## Crystals that contain bismuth compared by density, transverse speed of sound and elastic constant C12

This table gives calculated density, transverse speed of sound and elastic constant C12 of 10 crystals that contain bismuth. The calculations were done with PBEsol in the unnamed plane-wave code. Mean atomic mass follows from the formula alone and is not a result of the calculations.

```
crystal,structure,density (g/cm³),mean atomic mass (u),transverse speed of sound (km/s),C12 (GPa)
LaPtBi,half-Heusler,11.1,180.99,1.81,56.1
GaIn2Bi3,I-4m2,7.2,154.38,1.45,21.8
BaAgBi,P6_3/mmc,7.9,151.39,1.77,35.8
LaNiBi,half-Heusler,9.3,135.53,2.14,31.1
Nb3Bi,Pm-3n,10.8,121.92,2.59,107.5
LiCdBi,P4/nmm,8.0,109.44,1.40,43.5
LiIn2BiS2,I-4m2,5.3,84.95,1.56,29.8
RbBiO2,R-3m,7.4,81.61,2.27,49.0
KBiO2,R-3m,6.8,70.02,2.43,50.5
Ba2NbBiO6,P4/mmm,7.2,67.25,2.93,71.4
```

The elastic constant C12 ranges from 21.8 GPa for GaIn2Bi3 to 107.5 GPa for Nb3Bi. Most crystals with a higher transverse speed of sound also have a higher elastic constant C12, with some exceptions. The trend does not always hold. LaNiBi has a higher transverse speed of sound than LiCdBi (2.14 km/s against 1.40 km/s), yet its elastic constant C12 is lower: 31.1 GPa compared with 43.5 GPa.